## Table of formation energy, mean nearest-neighbour distance and density for crystals of four elements

The table lists the formation energy, mean nearest-neighbour distance and density of 6 crystals of four elements, calculated with PBEsol in VASP 6.6.1. Mean atomic mass is determined by the formula and was not calculated.

| crystal | formation energy (eV/atom) | mean atomic mass (u) | mean nearest-neighbour distance (Å) | density (g/cm³) |
|---|---|---|---|---|
| Ca8Bi3PO2 (Amm2) | -1.61 | 72.2 | 2.63 | 4.8 |
| ScVGaAs (Pmn2_1) | -0.55 | 60.1 | 2.56 | 6.2 |
| Ag4GeSe2S2 (P-42_1m) | -0.05 | 80.7 | 2.44 | 6.4 |
| Zn2Hg2SeS3 (P3m1) | -0.44 | 88.4 | 2.41 | 6.4 |
| CoNi3Pt2Si6 (P4mm) | -0.56 | 66.1 | 2.33 | 8.9 |
| Ni6PdIrSi8 (Pm) | -0.60 | 54.7 | 2.29 | 7.3 |

At the two ends of the range in mean nearest-neighbour distance stand Ca8Bi3PO2, with 2.63 Å, and Ni6PdIrSi8, with 2.29 Å. The density and the mean nearest-neighbour distance broadly move in opposite directions across the table. Compare CoNi3Pt2Si6 and Ni6PdIrSi8. The density is higher for CoNi3Pt2Si6 (8.9 g/cm³) than for Ni6PdIrSi8 (7.3 g/cm³), while the mean nearest-neighbour distance is larger for CoNi3Pt2Si6 (2.33 Å) than for Ni6PdIrSi8 (2.29 Å).